Computed maximum zone-centre phonon frequency without LO shift, mean nearest-neighbour distance and density across crystals of space group C2/m

Listed below are the maximum zone-centre phonon frequency without LO shift, mean nearest-neighbour distance and density of 9 crystals of space group C2/m. The numbers come from calculations with r2SCAN as the method and the unnamed code as the code. The mean atomic mass in the table is not a calculated result but follows directly from the formula.

| crystal | max. phonon at Γ, no LO shift (cm⁻¹) | mean nearest-neighbour distance (Å) | density (g/cm³) | mean atomic mass (u) |
|---|---|---|---|---|
| Y2C3N6 | 2105.0 | 1.424 | 3.527 | 27.1 |
| Li3Ag5O4 | 864.2 | 1.913 | 5.860 | 52.0 |
| GeSn3O8 | 783.7 | 1.961 | 6.787 | 46.4 |
| Mg2GeSnO6 | 715.1 | 1.978 | 5.585 | 33.6 |
| ZrIn2F6 | 578.5 | 2.125 | 4.144 | 48.3 |
| Sc2Ga2InN5 | 671.2 | 2.155 | 6.318 | 41.4 |
| Sc4GaN5 | 636.1 | 2.205 | 4.817 | 32.0 |
| Sn5PbSe6 | 143.6 | 2.990 | 6.397 | 106.2 |
| InSb | 77.3 | 3.244 | 7.214 | 118.3 |

The mean atomic mass and the density move mostly in the same direction: a higher mean atomic mass usually goes with a higher density. The tendency does not hold for Li3Ag5O4 compared with GeSn3O8. With 52.0 u its mean atomic mass is higher than the 46.4 u of GeSn3O8, while its density of 5.860 g/cm³ is lower than 6.787 g/cm³.

Comparing Li3Ag5O4 with GeSn3O8, the mean atomic mass is larger for Li3Ag5O4, but the volume per atom is larger as well, 14.740 Å³ against 11.351 Å³. This is why Li3Ag5O4 is the less dense crystal. The highest density in this set belongs to InSb (7.214 g/cm³) and the lowest to Y2C3N6 (3.527 g/cm³).